# Minimum direct gap, shear modulus and bulk modulus for a set of crystals of space group Cmmm that contain oxygen

Below are the minimum direct gap, shear modulus and bulk modulus of 13 crystals of space group Cmmm that contain oxygen. All values come from PBE calculations run in the unnamed code.

| crystal | minimum direct gap (eV) | shear modulus (GPa) | bulk modulus (GPa) |
|---|---|---|---|
| BaSrHf2O6 | 3.78 | 95 | 149.74 |
| TiSiO4 | 1.11 | 144 | 235.41 |
| Ti2Sn3O10 | 1.65 | 93 | 186.75 |
| ZrGeO4 | 1.32 | 103 | 198.82 |
| Zr2TiSiO8 | 1.63 | 109 | 216.05 |
| HfSi2SnO8 | 2.56 | 125 | 228.60 |
| ZrSiO4 | 1.42 | 121 | 230.67 |
| Ba3Zr2SnO9 | 3.82 | 90 | 145.11 |
| W2MoO9 | 1.02 | 110 | 171.61 |
| Hf2Sn3O10 | 2.20 | 91 | 185.23 |
| Sc2TaNbO8 | 2.31 | 92 | 184.69 |
| CaZr2PbO6 | 3.04 | 82 | 148.71 |
| TiGeO4 | 1.23 | 117 | 204.26 |

The bulk modulus is highest for TiSiO4 (235.41 GPa) and lowest for Ba3Zr2SnO9 (145.11 GPa). On the whole, the shear modulus goes up with the bulk modulus: where the bulk modulus is higher, the shear modulus is mostly higher too. One exception is Ti2Sn3O10 compared with W2MoO9: Ti2Sn3O10 has the higher bulk modulus of the two (186.75 GPa against 171.61 GPa), yet its shear modulus is lower (93 GPa against 110 GPa). We see this again when comparing Hf2Sn3O10 with BaSrHf2O6. The bulk modulus is 185.23 GPa for Hf2Sn3O10 and 149.74 GPa for BaSrHf2O6, and the shear modulus is 91 GPa and 95 GPa respectively, so Hf2Sn3O10 combines the higher bulk modulus with the lower shear modulus of the two. The 4 crystals that contain silicon have a mean bulk modulus of 227.68 GPa, compared with 174.99 GPa for the others.